Ionisation energy, minimum direct gap, mean nearest-neighbour distance and electron affinity for films that contain nitrogen

Each row is one of 10 films that contain nitrogen. The columns hold ionisation energy, minimum direct gap, mean nearest-neighbour distance and electron affinity. The values come from PBEsol calculations run in VASP.

```
crystal         crystal structure    film  ionisation energy (eV)  minimum direct gap (eV)  mean nearest-neighbour distance (Å)  electron affinity (eV)
CsCSN(100)                   Pnma   4.0 Å                     5.9                      4.4                               1.7574                   1.515
AlIn2N3(010)                 Imm2  15.2 Å                     5.2                      0.7                               1.9721                   4.584
GaInN2(010)                    Cm   6.7 Å                     5.6                      0.9                               1.9441                   4.651
Sr2ZrHfN4(010)               C2/m   8.3 Å                     2.6                      0.4                               2.2374                   2.203
AlB2N3(11-20)                P3m1   8.2 Å                     5.3                      2.5                               1.5629                   3.066
AlN(10-10)               wurtzite  16.2 Å                     5.7                      2.9                               1.8574                   2.985
MgGeN2(11-20)                 R3m   4.8 Å                     5.2                      0.8                               1.8383                   4.447
ScAl2InN4(110)               Imma  10.8 Å                     4.4                      1.5                               2.0800                   2.888
Al3SbPN(010)                   Cm   3.6 Å                     5.6                      2.0                               2.0326                   3.896
Sc2InN3(010)                 Immm   9.1 Å                     4.1                      1.3                               2.2141                   2.998
```

A higher ionisation energy tends to go with a larger minimum direct gap. AlIn2N3(010) and Sc2InN3(010) run against this tendency. The ionisation energy of AlIn2N3(010) is higher, at 5.2 eV against 4.1 eV. Yet its minimum direct gap is smaller, at 0.7 eV against 1.3 eV.

GaInN2(010) and ScAl2InN4(110) likewise break the pattern. The ionisation energy is higher for GaInN2(010) (5.6 eV) than for ScAl2InN4(110) (4.4 eV). The minimum direct gap of GaInN2(010) (0.9 eV) is still smaller than that of ScAl2InN4(110) (1.5 eV). The ionisation energy ranges from 2.6 eV for Sr2ZrHfN4(010) to 5.9 eV for CsCSN(100).